Calculated change in volume per atom and distance to the site's neighbours of point defects in crystals that contain tin

The table below lists the change in volume per atom and distance to the site's neighbours of 8 point defects in crystals that contain tin, calculated with PBEsol in VASP.

```
crystal     crystal structure                      defect  change in volume (%)  mean distance to neighbours (Å)
SnC                    P6_3mc   B-doped, cell of 32 atoms                 0.862                            2.205
Sn2TeS3                  R-3m   P-doped, cell of 24 atoms                −2.171                            2.586
Si8GeSn3                 P31m                    12.5% Sb                 4.618                            2.743
Cu2ZnSnSe4              I-42m  Mg-doped, cell of 40 atoms                −0.738                            2.553
ZnAl2SnO6               P-3m1  Ge-doped, cell of 40 atoms                −0.888                            1.847
BaSnO3       cubic perovskite  Li-doped, cell of 40 atoms                −0.452                            2.873
Si5GeSn4                  R3m                       20% P                −0.395                            2.476
SnSiO4                 C222_1   P-doped, cell of 24 atoms                 5.177                            2.250
```

The largest change in volume per atom in the table is that of P-doped SnSiO4, at 5.177 %, whereas P-doped Sn2TeS3, at −2.171 %, has the smallest. A comparison of the distance to the site's neighbours with the change in volume per atom reveals no clear trend for the crystals listed. The mean change in volume per atom is 3.133 % for the 3 crystals that contain silicon and −0.677 % for the rest of the set.